Calculations with HSE06 in VASP give the minimum direct gap and electron affinity of the 10 films that contain tantalum listed in the table below. The geometry of each crystal comes from an earlier relaxation with PBEsol, which is a different method from the one used here.

| crystal | crystal structure | film | minimum direct gap (eV) | electron affinity (eV) |
|---|---|---|---|---|
| LaTaO4(001) | P2_1/c | 7.6 Å | 5.6 | 1.13 |
| LiTaO3(11-20) | R3c | 10.3 Å | 5.0 | 2.93 |
| NaTaO3(001) | Pnma | 10.9 Å | 4.4 | 3.02 |
| Ta2O5(001) | C2/c | 10.7 Å | 4.1 | 4.93 |
| TaNbO5(010) | Cm | 9.6 Å | 3.6 | 3.68 |
| LaTaSi2O8(100) | I-4m2 | 3.4 Å | 3.3 | 4.46 |
| TaVO5(010) | P2_1/m | 7.4 Å | 3.2 | 4.59 |
| TaCuS3(001) | Pnma | 11.7 Å | 1.2 | 4.96 |
| TaBiTe4(100) | Pmn2_1 | 7.7 Å | 1.1 | 4.17 |
| TaNbAs2(010) | Imm2 | 3.4 Å | 0.3 | 4.84 |

- The electron affinity tends to run against the minimum direct gap. Crystals whose minimum direct gap is larger mostly show a smaller electron affinity, though not in every case.
- Ta2O5(001) is an exception: its minimum direct gap is larger than that of TaBiTe4(100) (4.1 eV against 1.1 eV), yet its electron affinity is larger, 4.93 eV against 4.17 eV.
- Of all the crystals in the table, LaTaO4(001) has the largest minimum direct gap, 5.6 eV, and TaNbAs2(010) the smallest, 0.3 eV.
- If we separate the 7 crystals that contain oxygen from the rest, the mean minimum direct gap is 4.2 eV in the first group and 0.9 eV in the second.